**Crystals that contain germanium: effective hole mass, elastic constant C33 and elastic constant C44**

Here, 9 crystals that contain germanium are listed with their effective hole mass, elastic constant C33 and elastic constant C44. Each value was computed with PBEsol in the unnamed plane-wave code.

```
crystal,structure,hole mass (mₑ),C33 (GPa),C44 (GPa)
GeSb2O6,R3,2.7,222,34.19
Ge3TeSeS,P3m1,0.1,57,33.96
Mg2GeSnAs4,I-4,0.1,68,32.89
HfGeN2,R3m,0.6,222,87.84
Si7GeC8,P3m1,0.6,532,152.83
LaTaSiGeO8,I-4m2,1.2,398,65.57
HfGe5N8,R-3m,0.4,391,126.17
Lu2GeTe,I-42d,0.4,55,2.57
Si3Ge3N8,R-3m,0.6,629,184.09
```

In most cases, a higher elastic constant C33 goes with a higher elastic constant C44. Comparing Mg2GeSnAs4 and Ge3TeSeS shows an exception. The elastic constant C33 is higher for Mg2GeSnAs4 (68 GPa) than for Ge3TeSeS (57 GPa). The elastic constant C44, however, is lower for Mg2GeSnAs4 (32.89 GPa) than for Ge3TeSeS (33.96 GPa). Of the crystals in the table, 3 contain silicon. Their mean elastic constant C33 is 520 GPa. The mean elastic constant C33 of all others is 169 GPa.